Table of mean nearest-neighbour distance and lattice parameter b for crystals of space group Immm that contain tin

This section reports the mean nearest-neighbour distance and lattice parameter b of 10 crystals of space group Immm that contain tin. The values were calculated with Quantum ESPRESSO, using PBEsol. Unlike the other columns, the mean atomic mass is obtained directly from the composition. It cannot be concluded from these calculations that all of the crystals can be prepared, and some of them exist only on paper.

| crystal | mean atomic mass (u) | mean nearest-neighbour distance (Å) | b (Å) |
|---|---|---|---|
| Ge2SnTe3 | 107.80 | 2.9621 | 6.039 |
| Ba3Al2Sn2 | 100.48 | 3.0602 | 5.157 |
| CaHf4Zn2SnO12 | 59.77 | 2.0914 | 7.873 |
| Ca2Hf4ZnSnO12 | 58.51 | 2.1119 | 7.931 |
| ZrHf2SnO8 | 57.91 | 2.0738 | 6.793 |
| SiSn3O8 | 42.68 | 1.9040 | 6.556 |
| Zr2GeSnO8 | 41.81 | 1.9782 | 6.689 |
| HfSi2SnO8 | 40.11 | 1.8424 | 6.333 |
| Si2GeSnO8 | 31.29 | 1.8259 | 6.154 |
| Si3SnO8 | 27.58 | 1.8026 | 6.059 |

Within this set, the mean nearest-neighbour distance cannot be inferred from the lattice parameter b in any clear way. Of the crystals listed, Ca2Hf4ZnSnO12 has the largest lattice parameter b, 7.931 Å, and Ba3Al2Sn2 has the smallest lattice parameter b, 5.157 Å.